Sheets that contain selenium: calculated mean nearest-neighbour distance, minimum direct gap and energy above the bulk

Each of the 7 sheets that contain selenium in the table was calculated with PBE+D4 in VASP, and the columns give the resulting mean nearest-neighbour distance, minimum direct gap and energy above the bulk.

| crystal | form | mean nearest-neighbour distance (Å) | minimum direct gap (eV) | energy above the bulk (J/m²) |
|---|---|---|---|---|
| GaInSe3 | single layer | 2.502 | 0.477 | 0.38 |
| In2TeSe | 2 layers | 2.753 | 0.865 | 0.32 |
| Sb2Se3 | 2 layers | 2.831 | 0.337 | 0.40 |
| Sb2TeSe2 | 3 layers | 2.876 | 0.341 | 0.42 |
| Bi2Se3 | 3 layers | 2.902 | 0.392 | 0.39 |
| Sb2Te2Se | single layer | 2.944 | 0.891 | 0.55 |
| Bi2Te2Se | 3 layers | 3.054 | 0.388 | 0.42 |

In this table, energy above the bulk and mean nearest-neighbour distance tend to rise together. GaInSe3 has a higher energy above the bulk than In2TeSe (0.38 J/m² against 0.32 J/m²), yet its mean nearest-neighbour distance is smaller: 2.502 Å against 2.753 Å. Of all entries, Sb2Te2Se has the highest energy above the bulk, 0.55 J/m², and In2TeSe the lowest, 0.32 J/m².